Mean nearest-neighbour distance and density computed for crystals of space group Cm

The table listed the mean nearest-neighbour distance and density of 14 crystals of space group Cm, calculated with PET-OMat-S in UPET.

| crystal | mean nearest-neighbour distance (Å) | density (g/cm³) |
|---|---|---|
| Bi3SbTe5Se | 3.0166 | 6.76 |
| Ge3PbTe4 | 2.8711 | 6.41 |
| MgZnCdPbTe4 | 2.7938 | 5.31 |
| AlGa2InBi3As | 2.6795 | 6.28 |
| ZnCd3Te2Se2 | 2.6484 | 5.42 |
| Pt6Te5S | 2.5356 | 11.06 |
| Si7Sn5 | 2.4858 | 4.16 |
| Al3Co2Ag2 | 2.4854 | 6.69 |
| Ti2Nb3MoN6 | 2.1231 | 7.35 |
| AlGa3AsPN2 | 2.1084 | 4.72 |
| Ge3C | 2.0651 | 5.46 |
| ScAlInN3 | 1.9874 | 4.68 |
| Al4GaInN6 | 1.9219 | 4.48 |
| VMoH | 1.7986 | 7.73 |

No clear relation between the density and the mean nearest-neighbour distance appeared in this table. The density was almost equal for ZnCd3Te2Se2 (5.42 g/cm³) and Ge3C (5.46 g/cm³), whereas the mean nearest-neighbour distance was distinctly different (2.6484 Å and 2.0651 Å).

These calculations gave no evidence on whether all the crystals can be made, and some are known only on paper.